**Results for point defects in crystals that contain selenium: maximum atomic spin moment and maximum gap near the Fermi level**

For 7 point defects in crystals that contain selenium, the maximum atomic spin moment and maximum gap near the Fermi level come from calculations with r2SCAN+rVV10 in the unnamed code. The table collects them. The structures used here were relaxed with r2SCAN before these calculations were made.

```
crystal,crystal structure,defect,max. spin moment of an atom (μB),max. gap near the Fermi level (eV)
Na2H6SeSO10,P1,"Hg-doped, cell of 40 atoms",0.262,2.264
MgSe,wurtzite,"Bi-doped, cell of 72 atoms",0.323,1.798
Ga2Se3,Cc,"Cd-doped, cell of 50 atoms",0.251,1.431
Na3SbSeS3,R3m,"Mo-doped, cell of 32 atoms",0.587,1.387
Zn2SeS,P3m1,"Fe-doped, cell of 32 atoms",3.353,1.001
ZnSe,zinc blende,"middle pair of Fe dopants, cell of 54 atoms",3.437,0.631
KFeSe2,C2/c,"Co-doped, cell of 32 atoms",3.335,0.452
```

The maximum atomic spin moment ranges from 0.251 μB for Cd-doped Ga2Se3 to 3.437 μB for ZnSe (middle pair of Fe dopants). In general, a larger maximum atomic spin moment goes with a smaller maximum gap near the Fermi level. Hg-doped Na2H6SeSO10 and Cd-doped Ga2Se3 go against this. Hg-doped Na2H6SeSO10 has a larger maximum atomic spin moment (0.262 μB against 0.251 μB), yet its maximum gap near the Fermi level is larger (2.264 eV against 1.431 eV).